## Survey of crystals of four elements: band gap, formation energy and volume per atom

Each of the 9 crystals of four elements in the table has its band gap, formation energy and volume per atom from a calculation with LDA, run in GPAW.

| crystal | structure | band gap (eV) | formation energy (eV/atom) | volume per atom (Å³) |
|---|---|---|---|---|
| Al3NiRhIr | P4mm | 0.00 | -0.8905 | 12.52 |
| Ca2TaAlO6 | P4/mmm | 1.68 | -3.3703 | 11.20 |
| GeBi2Te2Se2 | I-4m2 | 0.00 | -0.1098 | 28.22 |
| La3Y3Nb2O14 | C2 | 2.91 | -3.6930 | 13.25 |
| SrTi2PbO6 | I-42m | 1.79 | -3.0734 | 11.61 |
| Ca2FeCoO6 | Fm-3m | 0.00 | -2.1828 | 9.88 |
| MgBe3Ge4P8 | C2 | 0.80 | -0.2550 | 18.07 |
| Ti3NbAl2C2 | P-6m2 | 0.00 | -0.7361 | 13.45 |
| Cu2HgSiSe4 | I-42m | 0.00 | -0.2859 | 21.47 |

There is a tendency for the formation energy to be higher in crystals whose volume per atom is larger. La3Y3Nb2O14 and Ca2FeCoO6 go against the tendency. With 13.25 Å³ against 9.88 Å³, the volume per atom of La3Y3Nb2O14 is larger, while its formation energy, -3.6930 eV/atom, is lower than that of Ca2FeCoO6, -2.1828 eV/atom. The 4 crystals that contain oxygen have a mean volume per atom of 11.48 Å³, the others one of 18.75 Å³. The volume per atom ranges from 9.88 Å³ for Ca2FeCoO6 to 28.22 Å³ for GeBi2Te2Se2.